### Results for crystals of space group C2/m that contain sulfur: Young's modulus, formation energy and mean nearest-neighbour distance

We ran PBEsol calculations in the unnamed plane-wave code for 18 crystals of space group C2/m that contain sulfur, and the table shows the resulting Young's modulus, formation energy and mean nearest-neighbour distance.

| crystal | Young's modulus (GPa) | formation energy (eV/atom) | mean nearest-neighbour distance (Å) |
|---|---|---|---|
| Zn6Se5S | 103.07 | −0.4315 | 2.567 |
| AlGa2Cu3S6 | 59.27 | −0.5075 | 2.192 |
| PbSbS2Br | 40.59 | −0.5514 | 2.717 |
| Pb5SeS4 | 81.73 | −0.5561 | 2.953 |
| Cd5PbS6 | 89.33 | −0.5643 | 2.661 |
| Al2GaCu3S6 | 64.04 | −0.6193 | 2.191 |
| Mg2Zn2SiGeS8 | 68.40 | −0.7162 | 2.356 |
| TiMo2SnS8 | 73.99 | −0.7440 | 2.414 |
| Na2In3AgS6 | 76.71 | −0.7483 | 2.655 |
| MgVS2 | 135.62 | −1.0817 | 2.493 |
| W2S3O3 | 75.43 | −1.1009 | 2.005 |
| Ca2Mg4Te5S | 72.16 | −1.1496 | 2.885 |
| Sc6As2S | 130.47 | −1.1499 | 2.608 |
| Y2Si2S7 | 57.22 | −1.2003 | 2.222 |
| Ca6Ge2SO | 61.53 | −1.3528 | 2.523 |
| Sr2Sb2S3O2 | 67.20 | −1.5970 | 2.322 |
| YS2 | 80.45 | −1.8221 | 2.495 |
| Cs3La2LuS6 | 59.19 | −1.8899 | 2.922 |

The Young's modulus does not follow the mean nearest-neighbour distance in any obvious pattern within this set. At the upper end of the Young's modulus range is MgVS2, with 135.62 GPa. At the lower end is PbSbS2Br, with 40.59 GPa. MgVS2 and Ca6Ge2SO have nearly the same mean nearest-neighbour distance (2.493 Å and 2.523 Å), but their Young's moduli clearly differ: 135.62 GPa against 61.53 GPa.

Not all of these crystals are necessarily makeable, and calculations like these cannot settle that. Some exist only on paper.